For 10 crystals of four elements, the following table gives the Debye temperature, refractive index and elastic constant C44. These values come from calculations with PBE, carried out in the unnamed code.

| crystal | structure | elastic Debye temperature (K) | long-wavelength refractive index | C44 (GPa) |
|---|---|---|---|---|
| YSc2GaN4 | R3m | 587 | 3.185 | 80 |
| YSc2InN4 | R3m | 615 | 3.132 | 91 |
| SiGe3Sn2N8 | R-3m | 657 | 2.740 | 107 |
| ScAlB2N4 | P-42m | 749 | 2.518 | 49 |
| Li2CdGeSe4 | I-42m | 210 | 2.515 | 16 |
| Mg2SiSnN4 | I-4 | 614 | 2.301 | 121 |
| BaCaNCl | R3m | 277 | 2.263 | 20 |
| Pb2BrClF2 | P4mm | 167 | 2.185 | 13 |
| KTlSnF6 | P3m1 | 144 | 1.568 | 3 |
| RbTlSnF6 | P3m1 | 136 | 1.566 | 4 |

The refractive index ranges from 1.566 for RbTlSnF6 up to 3.185 for YSc2GaN4, so these two crystals mark the lowest and the highest refractive index in the table. If we order the crystals by refractive index, we see that those with a higher refractive index mostly also have a higher Debye temperature, though not in every case.

Compare YSc2GaN4 with ScAlB2N4: YSc2GaN4 has the higher refractive index, 3.185 against 2.518, while its Debye temperature of 587 K is lower than the 749 K of ScAlB2N4. A close similarity in refractive index does not guarantee one in Debye temperature. Mg2SiSnN4 (2.301) and BaCaNCl (2.263) are a case in point, with a Debye temperature of 614 K and 277 K. The 3 crystals that contain fluorine have a mean refractive index of 1.773, compared with 2.665 for the remaining ones.